### Notes on band gap, electron affinity and ionisation energy in films that contain germanium

Below are 6 films that contain germanium with their band gap, electron affinity and ionisation energy. All values were calculated in GPAW 26.7.0 at the SCAN level. All crystal structures had first been relaxed with PBEsol.

```
crystal        crystal structure                               film  band gap (eV)  electron affinity (eV)  ionisation energy (eV)
Si2Ge(11-20)               P-3m1                    7.8 Å, H-capped            1.4                    3.41                   4.852
LiGaGe(11-20)             P6_3mc                              4.2 Å            0.2                    3.51                   3.708
GeTe(11-20)                  R3m                             12.5 Å            0.6                    4.18                   4.751
Si3Ge4C(010)                  Cm                              3.8 Å            0.6                    4.54                   5.143
Ge4Br(111)                     –  13 Å, H-capped, Br at the surface            0.4                    5.27                   5.647
SiGeO4(100)              P-42_1m                              8.6 Å            3.6                    5.30                   8.867
```

SiGeO4(100) has the largest electron affinity, at 5.30 eV. Si2Ge(11-20) has the smallest, at 3.41 eV. Where the electron affinity is larger, the ionisation energy tends to be higher as well. Against the trend, LiGaGe(11-20) has an ionisation energy of 3.708 eV, lower than the 4.852 eV of Si2Ge(11-20), even though its electron affinity of 3.51 eV is larger than the 3.41 eV of Si2Ge(11-20). Although Ge4Br(111) and SiGeO4(100) are close in electron affinity, at 5.27 eV and 5.30 eV, their ionisation energies of 5.647 eV and 8.867 eV are well apart.